**A table of crystals of 5 elements with their band gaps**

The table lists 13 crystals of 5 elements with their band gaps, calculated with r2SCAN in VASP 6.6.1. Each crystal structure had been relaxed with PBEsol beforehand. The mean atomic mass was obtained from the chemical formula rather than from the calculations.

```
crystal	band gap (eV)	mean atomic mass (u)
Y4TaNb2SbO16 (C2)	3.8	45.84
BaSrHfSnO6 (P4/nmm)	3.2	61.81
MgTiCdSnO6 (R3)	3.2	39.93
Ba2Sc4ZrTiO12 (Pm)	2.9	39.28
BaSrZrTiO6 (Pmmm)	2.8	46.00
Ca12Bi2Sb3PO3 (Fmm2)	1.2	63.96
NaLaTaFeO6 (F-43m)	0.8	49.47
CsRbInAgBr6 (F-43m)	0.5	92.05
CdHgPb6Te6Se2 (Imm2)	0.3	154.98
La4Al12CuAgAu2 (I4mm)	0.0	72.24
Al8CoRh2IrRu4 (Cmmm)	0.0	67.32
La4MnFeCo2Si4 (I-42m)	0.0	74.72
Ti2TaNbAl8Ni4 (Fmm2)	0.0	51.26
```

The mean atomic mass and the band gap tend to move in opposite directions: a higher mean atomic mass usually means a smaller band gap. For CsRbInAgBr6 and Ti2TaNbAl8Ni4, the mean atomic mass is 92.05 u and 51.26 u, and the band gap is 0.5 eV and 0.0 eV. Here the crystal with the higher mean atomic mass has the larger band gap, against the tendency. A mean band gap of 2.6 eV holds for the 7 crystals that contain oxygen, against 0.1 eV for the rest.